# Young's modulus and formation energy of crystals that contain selenium

For 13 crystals that contain selenium, the Young's modulus and formation energy were calculated with PBE, using VASP. The results are given in the following table.

```
crystal	Young's modulus (GPa)	formation energy (eV/atom)
Hg4TeSe2S (P3m1)	35	-0.1490
CdHg3SeS3 (Amm2)	42	-0.2547
Sn2TeSe (R-3m)	70	-0.3552
Pb2TeSe (P4/mmm)	63	-0.4605
Zn4Te3Se (P-43m)	60	-0.5093
ZnCd2HgSe4 (P3m1)	42	-0.5134
Si2SeS3 (C2)	42	-0.5721
Zn3Cd2TeSe4 (Imm2)	53	-0.6071
AlAgSeS (Cc)	53	-0.6885
ZnSe (zinc blende)	70	-0.7073
Mg3CdTe2Se2 (Cmm2)	38	-0.9160
Mg4ZnSe5 (I4/m)	99	-1.0631
MgSe (zinc blende)	44	-1.2546
```

A plot of the formation energy against the Young's modulus for these crystals would show no clear trend. The highest formation energy in the table is that of Hg4TeSe2S, at −0.1490 eV/atom, and the lowest is that of MgSe, at −1.2546 eV/atom. The 3 crystals that contain magnesium have a mean formation energy of −1.0779 eV/atom. The others have a mean of −0.4817 eV/atom.